Calculations with PBE in CP2K yield the mean nearest-neighbour distance, ionisation energy and band gap of the 10 films that contain chlorine in the table.

```
crystal	crystal structure	film	mean nearest-neighbour distance (Å)	ionisation energy (eV)	band gap (eV)
LiCl(110)	–	7 Å, Li at the surface	2.3747	6.8	5.18
Li4PCl(11-20)	R-3m	6.3 Å	2.4015	4.0	1.22
NaLiCl2(110)	–	7 Å, Na at the surface	2.5431	6.0	4.51
Cd4AsPCl2(11-20)	–	9 Å, As at the surface	2.5499	5.1	0.75
Cd4SbPCl2(11-20)	–	9 Å, Sb at the surface	2.5819	5.0	0.63
Cs2PtBr4Cl2(110)	–	8 Å, Cl at the surface	2.7203	6.4	1.68
Cs2TeCl6(111)	Fm-3m	12.5 Å	2.8448	6.3	2.70
SrCl2(010)	–	13 Å, Cl at the surface	2.8672	7.7	5.00
Sr2ICl3(010)	–	13 Å, I at the surface	2.9491	6.7	3.73
CsTlBrCl(110)	P4mm	13.7 Å	3.1542	5.2	3.31
```

The ionisation energy and the band gap tend to increase together across the table. An exception is Cs2PtBr4Cl2(110): its ionisation energy is higher than that of NaLiCl2(110) (6.4 eV against 6.0 eV), yet its band gap is smaller (1.68 eV against 4.51 eV). Nearly equal in ionisation energy (5.1 eV and 5.2 eV), Cd4AsPCl2(11-20) and CsTlBrCl(110) differ clearly in band gap (0.75 eV and 3.31 eV). The 3 crystals that contain phosphorus have a mean ionisation energy of 4.7 eV, the others one of 6.4 eV. At the extremes of ionisation energy stand SrCl2(010) with 7.7 eV and Li4PCl(11-20) with 4.0 eV.